For 10 crystals of space group Pm, the maximum atomic spin moment and formation energy were calculated with PBEsol using VASP. The results are given below. The mean atomic mass in the table is taken from the chemical formula, not from the calculations. Whether every crystal listed here can be synthesized is not shown by calculations of this kind. Some are known only as hypothetical structures.

```
crystal,max. spin moment of an atom (μB),mean atomic mass (u),formation energy (eV/atom)
AlNiCu2Ag,0.19,64.13,0.0692
CoPtSi,0.94,94.03,-0.5340
VGeN2F2,0.96,31.60,-1.2942
TiNbV2O8,1.27,30.89,-2.6265
Al2Co3Ni2Cu3,1.63,53.88,0.0567
MnFe2CoB4,1.64,33.60,-0.4698
Zr3Nb2Cr3N8,2.26,45.47,-1.2217
Mg3CoO4,2.37,24.48,-2.1666
VMnSb2Br2,3.21,84.87,-0.2242
MnCdCu4Si2Se8,4.14,69.34,-0.3279
```

The formation energy ranges from -2.6265 eV/atom for TiNbV2O8 to 0.0692 eV/atom for AlNiCu2Ag. Crystals with a higher mean atomic mass tend to have a higher formation energy. CoPtSi and Al2Co3Ni2Cu3 run against this tendency: CoPtSi has the higher mean atomic mass (94.03 u against 53.88 u), yet its formation energy is lower (-0.5340 eV/atom against 0.0567 eV/atom).